**Crystals that contain arsenic: mean nearest-neighbour distance and density**

In the table, 11 crystals that contain arsenic are given with their mean nearest-neighbour distance and density, which were obtained from PBEsol calculations in VASP 6.6.1.

| crystal | structure | mean nearest-neighbour distance (Å) | density (g/cm³) |
|---|---|---|---|
| BaSrPd4As4 | Cmmm | 2.703 | 7.9 |
| AlTlAsP | Pmn2_1 | 2.469 | 5.7 |
| GaIn3As4 | Amm2 | 2.549 | 5.5 |
| In2AsBr3 | P4/mmm | 2.761 | 5.2 |
| AlGa7SbAs5P2 | Pm | 2.421 | 4.9 |
| Ba2Mg4SbAs3 | Cm | 2.834 | 4.3 |
| MgGeAs2 | Pna2_1 | 2.469 | 4.1 |
| Sr2AsH | P4/mmm | 2.691 | 4.1 |
| Al3BAs4 | P-43m | 2.262 | 4.0 |
| KSnAs | P6_3/mmc | 3.070 | 3.9 |
| Al8SbAs7 | Pmm2 | 2.470 | 3.8 |

The largest mean nearest-neighbour distance in the table is found for KSnAs (3.070 Å), the smallest for Al3BAs4 (2.262 Å). Between density and mean nearest-neighbour distance, no clear connection can be made out for these crystals.